The table collects r2SCAN results from VASP for the density, formation energy and volume per atom of 8 crystals of space group I4/m that contain nitrogen.

```json
[
  {"crystal": "Ta4N5", "density (g/cm³)": 13.06, "formation energy (eV/atom)": -1.2839, "volume per atom (Å³)": 11.21},
  {"crystal": "Nb4N5", "density (g/cm³)": 7.24, "formation energy (eV/atom)": -1.2847, "volume per atom (Å³)": 11.26},
  {"crystal": "HfTi4N5", "density (g/cm³)": 7.31, "formation energy (eV/atom)": -1.9665, "volume per atom (Å³)": 9.99},
  {"crystal": "YAl4N5", "density (g/cm³)": 4.55, "formation energy (eV/atom)": -1.3629, "volume per atom (Å³)": 9.74},
  {"crystal": "V4CrN5", "density (g/cm³)": 6.18, "formation energy (eV/atom)": -1.1046, "volume per atom (Å³)": 8.76},
  {"crystal": "Ti5CN4", "density (g/cm³)": 5.29, "formation energy (eV/atom)": -1.8171, "volume per atom (Å³)": 9.65},
  {"crystal": "Hf5CN4", "density (g/cm³)": 13.66, "formation energy (eV/atom)": -1.8729, "volume per atom (Å³)": 11.67},
  {"crystal": "V4N5", "density (g/cm³)": 5.59, "formation energy (eV/atom)": -1.1576, "volume per atom (Å³)": 9.04}
]
```

Of all crystals listed, Hf5CN4 shows the largest volume per atom, at 11.67 Å³, while V4CrN5 shows the smallest, at 8.76 Å³. The volume per atom and the density follow a common tendency, with a larger volume per atom generally going with a higher density. The tendency does not hold for YAl4N5 and V4CrN5. With a volume per atom of 9.74 Å³, YAl4N5 exceeds V4CrN5 (8.76 Å³) in this respect, but its density of 4.55 g/cm³ is lower than that of V4CrN5, which is 6.18 g/cm³. In units of u and Å³, the ratio of mean atomic mass to volume per atom, times 1.6605, gives the density in g/cm³.